Calculation setup: PW91, code Quantum ESPRESSO 7.5. The table gives density and Fermi velocity for 11 crystals that contain tungsten.

```
crystal  structure  density (g/cm³)  mean Fermi velocity (×10⁵ m/s)
TiWGe          R3m           10.368                           2.859
TiWC           R3m           10.564                           2.582
ZrWC2        P-6m2           10.799                           4.864
TiTaW2      P4/mmm           14.960                           4.728
HfWN          P3m1           15.110                           6.168
TaWMo         P3m1           15.379                           7.160
TaNbW2      P4/mmm           15.687                           6.727
WN         WC type           15.857                           7.013
TaW2Mo      P4/mmm           16.262                           7.680
TaW           R-3m           17.235                           5.633
TaW           Cmmm           17.800                           6.324
```

Fermi velocity ranges from 2.582 ×10⁵ m/s for TiWC to 7.680 ×10⁵ m/s for TaW2Mo. Crystals with a higher Fermi velocity tend to have a higher density as well, though not without exceptions. Compare TaWMo with TaW (R-3m): Fermi velocity 7.160 ×10⁵ m/s against 5.633 ×10⁵ m/s, so TaWMo has the higher Fermi velocity. Its density, 15.379 g/cm³, is still lower than the 17.235 g/cm³ of TaW (R-3m). A further exception is WN against TaW (Cmmm). WN has 7.013 ×10⁵ m/s for Fermi velocity and TaW (Cmmm) has 6.324 ×10⁵ m/s, so WN has the higher Fermi velocity, while the density of WN (15.857 g/cm³) is lower than that of TaW (Cmmm) (17.800 g/cm³). The 3 crystals that contain titanium have a mean Fermi velocity of 3.390 ×10⁵ m/s, the rest a mean of 6.446 ×10⁵ m/s.